# A table of minimum direct gaps for crystals of space group P3m1

Using B3PW91 in PySCF, we obtained the minimum direct gaps of 10 crystals of space group P3m1. The table shows them. The structures come from an earlier relaxation with PBE+D3(BJ). The column for mean atomic mass is derived from the formula rather than calculated.

| crystal | minimum direct gap (eV) | mean atomic mass (u) |
|---|---|---|
| Al4Te2SeS | 2.462 | 59.27 |
| ZrSeS | 2.333 | 67.42 |
| LaScTe3 | 2.165 | 113.33 |
| SiPbP2 | 1.956 | 74.31 |
| SnPbP2 | 1.751 | 96.96 |
| In2Se2S | 1.477 | 83.93 |
| LaInTe3 | 1.460 | 127.31 |
| LaAlTe3 | 1.420 | 109.74 |
| LaGaTe3 | 0.996 | 118.29 |
| Cd2AsI | 0.834 | 106.66 |

A trend links the two properties. When the minimum direct gap is larger, the mean atomic mass is usually lower. LaScTe3 and In2Se2S go against this trend. The minimum direct gap of LaScTe3 is larger (2.165 eV against 1.477 eV). Yet its mean atomic mass is higher: 113.33 u against 83.93 u.